### Calculated gap between filled and empty levels, change in volume per atom, distance to the site's neighbours and substitution energy of point defects in crystals that contain oxygen

Here we compare 13 point defects in crystals that contain oxygen in terms of their gap between filled and empty levels, change in volume per atom, distance to the site's neighbours and substitution energy. The values were computed with r2SCAN+rVV10, using the unnamed code.

| crystal | crystal structure | defect | gap between filled and empty levels (eV) | change in volume (%) | mean distance to neighbours (Å) | substitution energy (eV) |
|---|---|---|---|---|---|---|
| Bi2SeO2 | I4/mmm | In-doped, cell of 25 atoms | 1.123 | -1.2 | 2.256 | -0.34 |
| La2MgCoO6 | R-3 | Rh-doped, cell of 40 atoms | 0.000 | 1.6 | 1.958 | 1.10 |
| Ba3MoO6 | C2/m | Lu-doped, cell of 40 atoms | 0.000 | -3.0 | 2.235 | -2.60 |
| Ti3O | P-31c | Cl-doped, cell of 48 atoms | 0.000 | 1.9 | 2.289 | 5.34 |
| BaCaTi2O6 | Amm2 | Sr-doped, cell of 40 atoms | 2.526 | -2.0 | 2.782 | -0.24 |
| LiNbO3 | R3c | Ag-doped, cell of 40 atoms | 2.772 | 3.0 | 2.445 | 4.17 |
| InGaZnO4 | R3m | Li-doped, cell of 49 atoms | 0.000 | -0.4 | 2.037 | 3.82 |
| LaVO4 | P2_1/c | Hf-doped, cell of 24 atoms | 0.849 | 3.2 | 1.974 | 1.20 |
| ThSeO | P4/nmm | S-doped, cell of 24 atoms | 1.200 | -0.8 | 3.228 | -0.43 |
| MgVO2 | C2/m | Sr-doped, cell of 32 atoms | 1.318 | 4.9 | 2.314 | 1.91 |
| BaBiO3 | R-3 | Pb-doped, cell of 30 atoms | 0.000 | -0.8 | 2.177 | 0.45 |
| MnNiHO3 | Cmc2_1 | Al-doped, cell of 24 atoms | 1.626 | -1.3 | 1.867 | -2.65 |
| BiFeO3 | R3c | Se-doped, cell of 40 atoms | 0.000 | 3.4 | 2.098 | 4.75 |

The substitution energy spans a range from -2.65 eV for Al-doped MnNiHO3 to 5.34 eV for Cl-doped Ti3O. There is a general tendency for the substitution energy to be higher where the change in volume per atom is larger. The tendency breaks down for Sr-doped MgVO2 and Cl-doped Ti3O: Sr-doped MgVO2 has the larger change in volume per atom of the two (4.9 % against 1.9 %), yet its substitution energy (1.91 eV) is lower than that of Cl-doped Ti3O (5.34 eV). All defects considered here are neutral. Their energies are given for atoms exchanged with the pure elements.